Calculated density of states near the Fermi level, density and mean nearest-neighbour distance of crystals of space group Pm

The following values of density of states near the Fermi level, density and mean nearest-neighbour distance were obtained from PBEsol calculations in VASP for 12 crystals of space group Pm.

| crystal | DOS within 0.2 eV of the Fermi level (states/eV per atom) | density (g/cm³) | mean nearest-neighbour distance (Å) |
|---|---|---|---|
| Ti3Al4Pt | 0.678 | 6.06 | 2.661 |
| Ti3WSi4 | 0.565 | 6.40 | 2.457 |
| Ti3PtGe4 | 0.510 | 8.24 | 2.594 |
| NbMo3Si3Ge | 0.477 | 7.39 | 2.515 |
| ScHfTi2Si4 | 0.466 | 5.68 | 2.510 |
| ZrTi2TaSi4 | 0.448 | 6.53 | 2.500 |
| Hg3Pt3Sn2 | 0.339 | 14.80 | 2.718 |
| CoPt3SiGe3 | 0.313 | 12.37 | 2.402 |
| CoNiPd2Si2Ge2 | 0.292 | 8.02 | 2.356 |
| ZrHf3CN3 | 0.265 | 12.09 | 2.257 |
| Zn3Ni4Si3 | 0.264 | 6.82 | 2.342 |
| Pt4Si3Ge | 0.234 | 12.78 | 2.430 |

Crystals with a higher density of states near the Fermi level tend to have a larger mean nearest-neighbour distance as well. One exception concerns Ti3WSi4 and Hg3Pt3Sn2. The density of states near the Fermi level is higher for Ti3WSi4 (0.565 states/eV per atom) than for Hg3Pt3Sn2 (0.339 states/eV per atom), while the mean nearest-neighbour distance of Ti3WSi4, at 2.457 Å, is smaller than that of Hg3Pt3Sn2, at 2.718 Å. The mean nearest-neighbour distance is largest for Hg3Pt3Sn2, at 2.718 Å, and smallest for ZrHf3CN3, at 2.257 Å.